Calculations with EAM in LAMMPS provide the Poisson's ratio and longitudinal speed of sound of 9 crystals of three elements, which are given in the table below.

| crystal | structure | Poisson's ratio | longitudinal speed of sound (km/s) |
|---|---|---|---|
| Fe2Co3Ni3 | P4mm | 0.3325 | 5.3 |
| Co10Ag3Pd | Pm | 0.3498 | 5.0 |
| FeCo2Pd2 | C2/m | 0.3724 | 5.0 |
| Fe3Co3Ni2 | P2/c | 0.3497 | 5.1 |
| CoCuAg2 | Pmm2 | 0.3781 | 4.2 |
| Cu2AgPt | R3m | 0.3703 | 3.9 |
| AlCoCu2 | R3m | 0.3516 | 4.3 |
| FeNi2Pt3 | P2/m | 0.3814 | 4.1 |
| Fe5Ni4Pt3 | Pm | 0.3833 | 4.3 |

- The longitudinal speed of sound and the Poisson's ratio tend to move in opposite directions: where the longitudinal speed of sound is higher, the Poisson's ratio is usually lower.
- Not every pair follows this pattern. For Fe5Ni4Pt3 the longitudinal speed of sound is 4.3 km/s and for Cu2AgPt it is 3.9 km/s, so Fe5Ni4Pt3 has the higher longitudinal speed of sound, yet the Poisson's ratio of Fe5Ni4Pt3, 0.3833, is higher than the 0.3703 of Cu2AgPt.
- A further exception is found when FeCo2Pd2 is compared with AlCoCu2: FeCo2Pd2 has the higher longitudinal speed of sound (5.0 km/s against 4.3 km/s), yet its Poisson's ratio is higher than that of AlCoCu2 (0.3724 against 0.3516).